# Table of volume per atom, density, minimum direct gap and formation energy for crystals of four elements

This report covers 19 crystals of four elements. For each of them I calculated the volume per atom, density, minimum direct gap and formation energy with revPBE in VASP 6.6.1, and the table gives the values.

```
crystal	volume per atom (Å³)	density (g/cm³)	minimum direct gap (eV)	formation energy (eV/atom)
Sr2ZrHfO6 (Fm-3m)	14.614	6.1	3.50	-3.163
KLaHf2O6 (Amm2)	14.375	7.3	3.86	-3.146
KYHf2O6 (Amm2)	14.291	6.8	4.55	-3.079
KScHf2O6 (Amm2)	14.274	6.2	3.59	-2.982
Sr3MgNb2O9 (P-3m1)	13.425	5.1	2.99	-2.793
Ba3MgNb2O9 (P-3m1)	14.369	5.9	2.93	-2.768
Sr3LiTaO6 (R-3c)	14.887	5.5	3.89	-2.692
Sr3LiNbO6 (R-3c)	14.803	4.7	3.41	-2.637
KHf2BiO6 (Amm2)	14.683	7.9	3.82	-2.552
Sr2TiGeO6 (Fm-3m)	12.056	5.4	2.65	-2.523
Sr2HfPbO6 (Fm-3m)	15.164	7.2	2.13	-2.338
Sr3LiSbO6 (R-3c)	14.920	4.9	3.39	-2.255
YSc2GaN4 (I4/mmm)	12.272	5.2	0.60	-1.139
Mg2PbSe2S (P-3m1)	23.276	5.3	1.59	-0.961
MgPb2SeS2 (P3m1)	25.442	6.3	0.88	-0.727
AlBAsN (R3m)	12.809	4.1	0.56	-0.485
SnPb2SeS2 (P3m1)	28.021	6.7	0.37	-0.465
Cd2PbSe2S (P-3m1)	25.287	6.8	0.95	-0.459
GePb2SeS2 (P3m1)	26.648	6.5	0.67	-0.379
```

On the whole, a smaller minimum direct gap is mostly found in the crystals whose formation energy is higher. The trend fails for Sr3LiTaO6 and Sr2ZrHfO6. Sr3LiTaO6 leads in formation energy, −2.692 eV/atom to −3.163 eV/atom, and yet its minimum direct gap of 3.89 eV is larger than the 3.50 eV of Sr2ZrHfO6. The minimum direct gap ranges from 0.37 eV for SnPb2SeS2 to 4.55 eV for KYHf2O6.